In the following table, 12 crystals of space group Pmma are compared by their density and volume per atom. These values come from calculations with PET-MAD-S 1.6 in UPET. The mean atomic mass does not come from the calculations, since it is fixed by the chemical formula.

```
crystal   density (g/cm³)  volume per atom (Å³)  mean atomic mass (u)
SnSiO4                2.7                  22.0                  35.1
Si5Ge                 2.9                  20.6                  35.5
SiGe                  3.9                  21.4                  50.4
TaSbO5                6.6                  13.7                  54.7
ZrHfO4                6.5                  14.2                  55.6
ZrHfN2               10.5                  11.8                  74.4
ZrTaV4                8.4                  15.8                  79.3
HfTiSiGe              8.2                  16.6                  81.8
NbRh                 10.3                  15.8                  97.9
WMo3                 12.3                  15.9                 117.9
TiPt                 13.1                  15.4                 121.5
IrMo                 16.2                  14.8                 144.1
```

IrMo has the highest density in the table (16.2 g/cm³), while the lowest density belongs to SnSiO4 (2.7 g/cm³). On the whole, the density tends to be higher where the mean atomic mass is higher. HfTiSiGe and ZrHfN2 go against this tendency. HfTiSiGe has the higher mean atomic mass of the two (81.8 u against 74.4 u), but its density (8.2 g/cm³) is lower than that of ZrHfN2 (10.5 g/cm³). Although the atoms of HfTiSiGe are heavier, it is the less dense of the two because they take up more room, with a volume per atom of 16.6 Å³ compared with 11.8 Å³ for ZrHfN2. Density is the mean atomic mass divided by the volume per atom, so the larger volume explains the result.